Computed volume per atom, maximum zone-centre phonon frequency without LO shift and minimum optical phonon frequency in crystals of space group P3m1 that contain selenium

For this exercise I calculated the volume per atom, maximum zone-centre phonon frequency without LO shift and minimum optical phonon frequency of 17 crystals of space group P3m1 that contain selenium with PET-OMat-S+D3(BJ), running UPET 0.3.1, and collected the results in the table below. The mean atomic mass column is taken from the formula, not from the calculations.

```
crystal      volume per atom (Å³)  max. phonon at Γ, no LO shift (cm⁻¹)  mean atomic mass (u)  min. optical phonon at Γ (cm⁻¹)
Bi3Te2Se                     32.4                                   155                   160                            17.87
Bi5SbTe7Se2                  32.2                                   165                   148                            16.50
Cd4TeSe3                     30.2                                   193                   102                            20.85
CdHgSeS                      27.3                                   246                   106                            28.25
Cd3TeSeS                     29.4                                   281                    96                            19.41
Ga3InTeSe3                   27.0                                   287                    86                            17.35
Ga7InTe3Se5                  27.0                                   287                    86                            12.52
ZnHg2SeS2                    24.8                                   288                   102                            22.97
ZnCdSeS                      23.9                                   297                    72                            44.25
SnSeS                        24.1                                   308                    77                           141.08
ZrHfSe2S2                    23.1                                   327                    82                            29.48
Zn2SeS                       21.0                                   332                    60                            43.42
Hf3SeS5                      22.0                                   332                    86                            22.97
GeSeS                        21.2                                   347                    61                           136.77
MgZn2SeS2                    21.5                                   361                    50                            49.78
Mg3TeSeS                     26.7                                   377                    52                            23.10
Mo4Te3Se4S                   21.0                                   423                    93                            18.04
```

On the whole, volume per atom falls as maximum zone-centre phonon frequency without LO shift rises in this table, though not in every case. Compare Mg3TeSeS with ZrHfSe2S2: with maximum zone-centre phonon frequency without LO shift values of 377 cm⁻¹ and 327 cm⁻¹, the maximum zone-centre phonon frequency without LO shift of Mg3TeSeS is higher. Its volume per atom, however, is larger, at 26.7 Å³ against 23.1 Å³.